On the mean nearest-neighbour distance and surface energy of films that contain magnesium

In this table you will find 10 films that contain magnesium. I computed their mean nearest-neighbour distance and surface energy with MACE-MPA-0, running MACE.

| crystal | crystal structure | film | mean nearest-neighbour distance (Å) | surface energy (J/m²) |
|---|---|---|---|---|
| MgGaInO4(11-20) | R3m | 5.0 Å | 1.9665 | 1.114 |
| Mg2Zn(001) | C2/c | 5.0 Å | 2.9330 | 0.560 |
| MgO(001) | Pm-3n | 9.4 Å | 1.9429 | 2.079 |
| Mg10CdPb(10-10) | P-62m | 4.8 Å | 3.1217 | 0.679 |
| CaMg(100) | Cmmm | 7.8 Å | 3.2604 | 0.569 |
| Mg2Pb(111) | antifluorite | 4.0 Å | 2.9303 | 0.472 |
| MgCd2O3(11-20) | P3m1 | 6.9 Å | 2.0528 | 0.784 |
| MgReN2(11-20) | P6_3/mmc | 7.2 Å | 2.0515 | 1.233 |
| LaMg2Ni(001) | Cmcm | 16.5 Å | 2.7297 | 0.994 |
| MgAl(10-10) | R-3m | 4.4 Å | 2.8563 | 0.764 |

As a rough rule, the larger the mean nearest-neighbour distance, the lower the surface energy, with some exceptions. Not every pair fits. For Mg10CdPb(10-10) and Mg2Pb(111) the mean nearest-neighbour distance is 3.1217 Å and 2.9303 Å, the surface energy 0.679 J/m² and 0.472 J/m², so Mg10CdPb(10-10) has the higher surface energy in spite of its larger mean nearest-neighbour distance. A near match in mean nearest-neighbour distance, 1.9665 Å for MgGaInO4(11-20) and 1.9429 Å for MgO(001), does not carry over to the surface energy, which is 1.114 J/m² and 2.079 J/m². Splitting the table into the 3 crystals that contain oxygen and the rest, I find mean values of surface energy of 1.326 J/m² and 0.753 J/m².